Calculated ionisation energy, minimum direct gap and electron affinity of films with (001) faces that contain germanium

The ionisation energy, minimum direct gap and electron affinity of 11 films with (001) faces that contain germanium were computed at the PBE level with CP2K. The table below gives the results.

\begin{tabular}{lrrrrr}
\hline
crystal & crystal structure & film & ionisation energy (eV) & minimum direct gap (eV) & electron affinity (eV) \\
\hline
ZrGeO4(001) & I4\_1/a & 10.5 Å & 7.5 & 3.596 & 3.92 \\
Al2Ge2O7(001) & C2/c & 13.7 Å & 7.9 & 3.176 & 4.68 \\
TiGe2O6(001) & C2 & 5.9 Å & 7.9 & 2.763 & 5.18 \\
GeO2(001) & Pbcn & 9.7 Å & 7.6 & 2.143 & 5.47 \\
SiGe(001) & C2/m & 10.2 Å, H-capped & 4.9 & 1.388 & 3.65 \\
MgGeO3(001) & C2/m & 17.2 Å & 6.3 & 1.279 & 5.06 \\
Ge(001) & diamond & 8.5 Å, H-capped & 4.9 & 1.083 & 3.81 \\
GeSnO4(001) & P2/c & 10.1 Å & 7.4 & 0.993 & 6.42 \\
Si2GeO6(001) & – & 8 Å, Ge at the surface & 6.1 & 0.942 & 5.20 \\
SiGe2Sn(001) & C2/m & 21.3 Å, H-capped & 4.5 & 0.428 & 4.22 \\
SrCaGe(001) & Pnma & 9.2 Å & 2.4 & 0.148 & 2.26 \\
\hline
\end{tabular}

A larger minimum direct gap tended to go with a higher ionisation energy. An exception appeared between SiGe(001) and GeSnO4(001). The minimum direct gap was 1.388 eV for SiGe(001) and 0.993 eV for GeSnO4(001), but the ionisation energy was 4.9 eV and 7.4 eV, so the ionisation energy of SiGe(001) was lower.